**Crystals with the rock-salt structure: maximum zone-centre phonon frequency without LO shift and Fermi velocity**

I used VASP with TPSS to calculate the maximum zone-centre phonon frequency without LO shift and Fermi velocity of 6 crystals with the rock-salt structure, and the table lists the results.

```
crystal  max. phonon at Γ, no LO shift (cm⁻¹)  mean Fermi velocity (×10⁵ m/s)
HfN                                     507.9                          10.729
ZrN                                     496.4                          10.203
TiN                                     542.2                           7.068
HfGe                                    230.1                           4.958
CeN                                     319.8                           2.334
CeS                                     287.5                           1.287
```

- HfN has the highest Fermi velocity in the table, at 10.729 ×10⁵ m/s, while CeS has the lowest, at 1.287 ×10⁵ m/s.
- The table shows a general trend of higher maximum zone-centre phonon frequencies without LO shift in crystals with higher Fermi velocities.
- Compared with TiN, HfN has a higher Fermi velocity, 10.729 ×10⁵ m/s against 7.068 ×10⁵ m/s. Its maximum zone-centre phonon frequency without LO shift, however, is lower: 507.9 cm⁻¹ for HfN and 542.2 cm⁻¹ for TiN.